**Computed electron affinity, band gap and ionisation energy for films that contain oxygen**

Below are electron affinity, band gap and ionisation energy for 12 films that contain oxygen. All numbers come from our own TPSS calculations in VASP. We take structures that were relaxed beforehand with PBEsol, not with the method of these calculations.

| crystal | crystal structure | film | electron affinity (eV) | band gap (eV) | ionisation energy (eV) |
|---|---|---|---|---|---|
| Na2O(111) | – | 13 Å, Na at the surface | 1.20 | 1.8 | 2.98 |
| K2HgO2(110) | I4/mmm | 8.3 Å | 1.63 | 2.5 | 4.11 |
| ZrO2(100) | P4_2/nmc | 5.4 Å | 1.92 | 2.7 | 4.66 |
| LaYSc2O6(010) | Cm | 3.5 Å | 2.06 | 3.1 | 5.17 |
| Y2HfGeO7(010) | Cm | 9.3 Å | 1.77 | 4.0 | 5.74 |
| BaSrZr2O6(100) | I-42m | 8.7 Å | 2.00 | 3.8 | 5.75 |
| ZrHfO4(110) | I4_1/a | 7.1 Å | 2.09 | 3.7 | 5.78 |
| AlHO2(010) | Pnma | 7.1 Å | 2.31 | 4.2 | 6.50 |
| TaInO4(001) | P2/c | 7.8 Å | 3.70 | 2.9 | 6.58 |
| AlGaO3(11-20) | R3m | 9.2 Å | 4.33 | 2.4 | 6.77 |
| TiGeO4(001) | P2_1/c | 4.9 Å | 4.50 | 2.6 | 7.14 |
| SiGeO4(100) | P2_1 | 4.4 Å | 4.10 | 4.3 | 8.43 |

SiGeO4(100) has the highest ionisation energy in the table, at 8.43 eV, and Na2O(111) the lowest, at 2.98 eV. We see a general tendency for a higher ionisation energy to go with a larger electron affinity. Y2HfGeO7(010) and ZrO2(100) do not fit the tendency. With the higher ionisation energy (5.74 eV against 4.66 eV), Y2HfGeO7(010) still has the smaller electron affinity (1.77 eV against 1.92 eV). The ionisation energy hardly separates AlHO2(010) (6.50 eV) from TaInO4(001) (6.58 eV). The electron affinity does, with 2.31 eV against 3.70 eV.